# Table of onset of strong absorption, refractive index at 193 nm and reflectance at 589 nm for crystals of three elements

Calculated values of onset of strong absorption, refractive index at 193 nm and reflectance at 589 nm are given for 15 crystals of three elements. All calculations were carried out in VASP 6.6.1 at the r2SCAN (shifted to the G0W0@r2SCAN gap) level.

| crystal | structure | onset of absorption above 10 per μm (eV) | refractive index at 193 nm | reflectance at 589 nm (%) |
|---|---|---|---|---|
| W3MoO12 | I4mm | 2.3 | 1.19 | 24.6 |
| TlSbF8 | Amm2 | 6.5 | 1.73 | 4.3 |
| SrBi2O6 | P-31m | 3.7 | 2.08 | 11.8 |
| PbTiO3 | cubic perovskite | 4.2 | 2.67 | 20.2 |
| SnPbO3 | cubic perovskite | 4.6 | 2.07 | 15.5 |
| BeGeP2 | I-42d | 3.3 | 2.22 | 28.3 |
| HfPbO3 | cubic perovskite | 3.9 | 2.69 | 18.3 |
| PbZrO3 | cubic perovskite | 3.8 | 2.58 | 19.2 |
| CuBSe2 | I-42d | 3.1 | 2.68 | 27.2 |
| Mn3WO6 | R-3 | 2.5 | 2.30 | 20.4 |
| Mn3TeO6 | R-3 | 4.3 | 2.22 | 10.9 |
| Si5SnN8 | Pm | 6.2 | 2.37 | 10.7 |
| NaCdF3 | cubic perovskite | 8.1 | 1.44 | 2.1 |
| Li3NbO4 | I-43m | 6.7 | 2.57 | 10.1 |
| CaWO4 | I4_1/a | 6.7 | 2.60 | 10.4 |

At the upper end of the range of onset of strong absorption lies NaCdF3 with 8.1 eV. At the lower end lies W3MoO12 with 2.3 eV. Crystals with a higher reflectance at 589 nm tend to have a lower onset of strong absorption. One deviation is found for PbTiO3 and SrBi2O6. The reflectance at 589 nm is 20.2 % for PbTiO3 and 11.8 % for SrBi2O6, while the onset of strong absorption is 4.2 eV and 3.7 eV, so the onset of strong absorption of PbTiO3 is higher despite its higher reflectance at 589 nm. A further exception is found for BeGeP2 and W3MoO12: the reflectance at 589 nm of BeGeP2 is higher (28.3 % against 24.6 %), yet its onset of strong absorption is higher (3.3 eV against 2.3 eV).